# Point defects in crystals that contain indium: outward shift of the neighbours, density of states near the Fermi level and defect formation energy

In this section I turn to 8 point defects in crystals that contain indium. Their outward shift of the neighbours, density of states near the Fermi level and defect formation energy, as listed below, come from calculations with r2SCAN that I carried out in VASP 6.6.1.

```
crystal    crystal structure                                      defect  mean outward shift of neighbours (Å)  DOS within 0.4 eV of the Fermi level (states/eV per atom)  defect formation energy (eV)
TaNbIn2N4              P-6m2         In-on-Nb antisite, cell of 32 atoms                                 0.077                                                       0.20                         4.865
In2Pt           antifluorite                Pt vacancy, cell of 23 atoms                                −0.057                                                       0.42                         0.405
In2TeSe                 R-3m         Se-on-Te antisite, cell of 28 atoms                                −0.102                                                       0.46                        −0.302
LaInO                 P4/nmm         In-on-La antisite, cell of 24 atoms                                −0.044                                                       0.36                         4.381
AlIn3PN3                P3m1                 P vacancy, cell of 31 atoms                                −0.179                                                       0.12                        −0.303
GaInTe2                 R-3m         Te-on-In antisite, cell of 28 atoms                                 0.084                                                       0.41                         1.094
YIn3N4                 Pm-3m  N vacancy (next to 6 In), cell of 31 atoms                                 0.037                                                       0.16                         1.919
In2Ni           antifluorite                In vacancy, cell of 23 atoms                                 0.072                                                       0.45                         1.762
```

No crystal in the table exceeds the Te-on-In antisite in GaInTe2 in outward shift of the neighbours (0.084 Å), and none falls below the P vacancy in AlIn3PN3 (−0.179 Å). Looking down the table, I see that the crystals with a higher defect formation energy mostly show a larger outward shift of the neighbours too. Consider the In-on-La antisite in LaInO and the Te-on-In antisite in GaInTe2. The defect formation energy is 4.381 eV for the In-on-La antisite in LaInO and 1.094 eV for the Te-on-In antisite in GaInTe2, so the In-on-La antisite in LaInO has the higher defect formation energy. Its outward shift of the neighbours, however, is smaller: −0.044 Å, as against 0.084 Å.

Each defect is taken as neutral, and atoms are exchanged with the pure elements when computing its energy.